Calculated density of states near the Fermi level, volume per atom, density and formation energy of crystals of two elements

The table below lists the density of states near the Fermi level, volume per atom, density and formation energy of 15 crystals of two elements. I calculated all values with PBE in GPAW 26.7.0.

| crystal | DOS within 0.2 eV of the Fermi level (states/eV per atom) | volume per atom (Å³) | density (g/cm³) | formation energy (eV/atom) |
|---|---|---|---|---|
| YAs (rock salt) | 0.111 | 24.677 | 5.512 | −1.574 |
| AuSn (NiAs type) | 0.336 | 23.895 | 10.969 | −0.190 |
| TaW3 (Cmmm) | 0.386 | 16.557 | 18.366 | −0.058 |
| Zn4Cu (C2/m) | 0.179 | 14.020 | 7.700 | −0.044 |
| AgAu (CsCl type) | 0.290 | 18.125 | 13.964 | −0.019 |
| Mg2Zn (P-62m) | 0.364 | 19.628 | 3.215 | −0.010 |
| TaNb (P4/nmm) | 1.478 | 18.173 | 12.512 | −0.001 |
| Pt2Ru (CdI2 type) | 1.343 | 14.989 | 18.140 | 0.028 |
| Au5Pt3 (P4mm) | 0.668 | 17.169 | 18.982 | 0.034 |
| Sn5Sb (Cm) | 0.512 | 28.426 | 6.964 | 0.042 |
| GaSn (I-4m2) | 0.528 | 23.836 | 6.564 | 0.068 |
| GaRe3 (Pm-3n) | 0.787 | 14.917 | 17.486 | 0.281 |
| InSi (I-4m2) | 0.491 | 21.487 | 5.522 | 0.414 |
| NbAg3 (Cu3Au type) | 2.214 | 18.245 | 9.477 | 0.570 |
| Sn2C (P-3m1) | 0.547 | 23.053 | 5.989 | 0.923 |

I see a tendency for formation energy and density of states near the Fermi level to go up together, with some exceptions. Compare InSi with TaNb: with formation energy values of 0.414 eV/atom and −0.001 eV/atom, the formation energy of InSi is higher. Its density of states near the Fermi level, however, is lower, at 0.491 states/eV per atom against 1.478 states/eV per atom. GaSn and Pt2Ru do not follow the tendency either: GaSn has the higher formation energy (0.068 eV/atom against 0.028 eV/atom), yet its density of states near the Fermi level is lower (0.528 states/eV per atom against 1.343 states/eV per atom). No crystal in the table has a density of states near the Fermi level above that of NbAg3 (2.214 states/eV per atom) or below that of YAs (0.111 states/eV per atom).